### Nitrogen vacancies compared by maximum atomic spin moment and maximum gap near the Fermi level

The table lists the maximum atomic spin moment and maximum gap near the Fermi level of 13 nitrogen vacancies, calculated with HSE06@PBE in GPAW. Each structure was first relaxed with PBEsol.

```
crystal    crystal structure                                               defect  max. spin moment of an atom (μB)  max. gap near the Fermi level (eV)
SrSiN2                P2_1/c            N vacancy (3-fold site), cell of 31 atoms                              0.06                                 2.5
Al2GaN3               Cmc2_1            N vacancy (site 3 of 3), cell of 47 atoms                              0.06                                 2.7
Al2GaB3N6                 Cm   N vacancy (next to 2 Al and 2 B), cell of 35 atoms                              0.08                                 1.6
AlB3N4                  Amm2            N vacancy (next to 4 B), cell of 47 atoms                              0.10                                 1.9
AlBN2                   P3m1            N vacancy (1-fold site), cell of 35 atoms                              0.11                                 2.9
GaAl3N4                   Pm            N vacancy (site 1 of 4), cell of 31 atoms                              0.14                                 2.9
SiGe3N4O2                 P1            N vacancy (site 1 of 4), cell of 29 atoms                              0.17                                 1.9
Si2N2O                Cmc2_1                          N vacancy, cell of 29 atoms                              0.18                                 2.2
Al3NO3                  R-3m                          N vacancy, cell of 55 atoms                              0.18                                 3.0
Si3Ge3N8                  C2            N vacancy (site 3 of 4), cell of 27 atoms                              0.19                                 1.6
Zr3Si3N8                  R3           N vacancy (next to 1 Si), cell of 27 atoms                              0.19                                 1.8
Hf3Ge3N8                  R3  N vacancy (next to 1 Ge and 2 Hf), cell of 27 atoms                              0.20                                 1.5
CsCN                    Amm2                          N vacancy, cell of 35 atoms                              0.76                                 3.8
```

The maximum gap near the Fermi level does not follow the maximum atomic spin moment in any clear way here. The maximum gap near the Fermi level is largest for the N vacancy in CsCN, at 3.8 eV, and smallest for the N vacancy in Hf3Ge3N8, at 1.5 eV. Averaged over the 3 crystals that contain germanium, the maximum gap near the Fermi level is 1.7 eV, against 2.5 eV for the remainder.